The band gaps given here for 17 crystals that contain selenium are computed values. They come from PBE calculations carried out with ABINIT. Unlike the other columns, the mean atomic mass is not computed. It is fixed by the composition.

| crystal | structure | mean atomic mass (u) | band gap (eV) |
|---|---|---|---|
| Na2Se | P6_3/mmc | 41.7 | 1.036 |
| Al2CuAgSe2S2 | P1 | 55.9 | 1.189 |
| Mg5TeSe4 | I-4m2 | 56.5 | 1.843 |
| ZnCdSe2 | P3m1 | 83.9 | 0.627 |
| ScInCdSe4 | P222 | 84.0 | 1.052 |
| GeSnSe2 | Cm | 87.3 | 0.195 |
| ZnCd2Se3 | I-4m2 | 87.9 | 0.605 |
| Zn4Te3Se | P-43m | 90.4 | 0.944 |
| RbAgSe | I4/mmm | 90.8 | 1.473 |
| Cd5TeSe4 | I-4m2 | 100.6 | 0.361 |
| GeSn2Te2Se | P-3m1 | 107.4 | 0.000 |
| SnPbSe2 | R-3m | 121.0 | 0.000 |
| LuTlSeS | R3m | 122.6 | 1.090 |
| ZnHg2Te2Se | I-4m2 | 133.5 | 0.000 |
| Hg6Se5S | P3m1 | 135.9 | 0.000 |
| HgSe | zinc blende | 139.8 | 0.000 |
| Pb4Te3Se | Pm-3m | 161.3 | 0.207 |

The mean band gap is 0.000 eV for the 3 crystals that contain mercury. It is 0.759 eV for all other crystals listed. There is an inverse tendency between band gap and mean atomic mass. Crystals with a larger band gap mostly show a lower mean atomic mass. An example against the trend is LuTlSeS. Its band gap of 1.090 eV exceeds the 0.195 eV of GeSnSe2. Its mean atomic mass of 122.6 u is nonetheless higher than that of GeSnSe2, which is 87.3 u. A known tendency of PBE is to give band gaps that are smaller than measured values.